## Crystals of space group P3m1: volume per atom and density

For 8 crystals of space group P3m1, the volume per atom and density below were computed with PET-MAD-S 1.6 using UPET. Mean atomic mass comes from the formula, not from the calculations.

\begin{tabular}{lrrr}
\hline
crystal & mean atomic mass (u) & volume per atom (Å³) & density (g/cm³) \\
\hline
LiAgB2H8 & 12.04 & 9.969 & 2.0 \\
AlGaIn4N6 & 53.34 & 13.964 & 6.3 \\
Al6SbAs5 & 54.86 & 23.957 & 3.8 \\
AlGaBAs3 & 55.38 & 19.759 & 4.7 \\
Ga3InAs4 & 77.96 & 24.237 & 5.3 \\
Zn4TeSe3 & 78.25 & 24.177 & 5.4 \\
CdHg3S4 & 105.30 & 25.949 & 6.7 \\
Hg4Se3S & 133.92 & 28.878 & 7.7 \\
\hline
\end{tabular}

The mean atomic mass mostly rises with the volume per atom: a larger volume per atom tends to come with a higher mean atomic mass. Compare Al6SbAs5 and AlGaBAs3: the volume per atom is 23.957 Å³ against 19.759 Å³, so larger for Al6SbAs5, but the mean atomic mass of Al6SbAs5, 54.86 u, is lower than the 55.38 u of AlGaBAs3. At the extremes of volume per atom stand Hg4Se3S with 28.878 Å³ and LiAgB2H8 with 9.969 Å³.